# The volume per atom, longitudinal speed of sound and elastic constant C44 of crystals that contain tin from calculation

Table 1 lists the volume per atom, longitudinal speed of sound and elastic constant C44 of 11 crystals that contain tin. I calculated all values with AM05 in SIESTA.

| crystal | volume per atom (Å³) | longitudinal speed of sound (km/s) | C44 (GPa) |
|---|---|---|---|
| NaSn3 (Cu3Au type) | 26.041 | 3.022 | 14.10 |
| Sn5Te4S (I4/mmm) | 30.313 | 3.753 | 16.00 |
| SnTe (rock salt) | 31.900 | 3.683 | 17.40 |
| Ba3SnO (Pm-3m) | 32.093 | 3.728 | 29.20 |
| Mg2Sn (antifluorite) | 25.877 | 4.839 | 32.46 |
| BaSnO3 (R-3) | 16.475 | 4.846 | 33.78 |
| LiAlSn (half-Heusler) | 21.982 | 4.903 | 41.67 |
| GeSn2S3 (P-3m1) | 22.603 | 4.737 | 58.02 |
| Ba2ZrSnO6 (P4/mmm) | 14.529 | 6.428 | 88.88 |
| FeRu2Sn (Heusler) | 14.619 | 5.720 | 116.50 |
| HfRu2Sn (Heusler) | 16.218 | 5.462 | 124.22 |

- Of the crystals in the table, HfRu2Sn has the highest elastic constant C44, 124.22 GPa, and NaSn3 has the lowest, 14.10 GPa.
- The elastic constant C44 and the longitudinal speed of sound broadly go together in this table. A higher elastic constant C44 usually comes with a higher longitudinal speed of sound.
- This does not hold for GeSn2S3 and BaSnO3. Although GeSn2S3 has the higher elastic constant C44 (58.02 GPa against 33.78 GPa), its longitudinal speed of sound (4.737 km/s) is lower than that of BaSnO3 (4.846 km/s).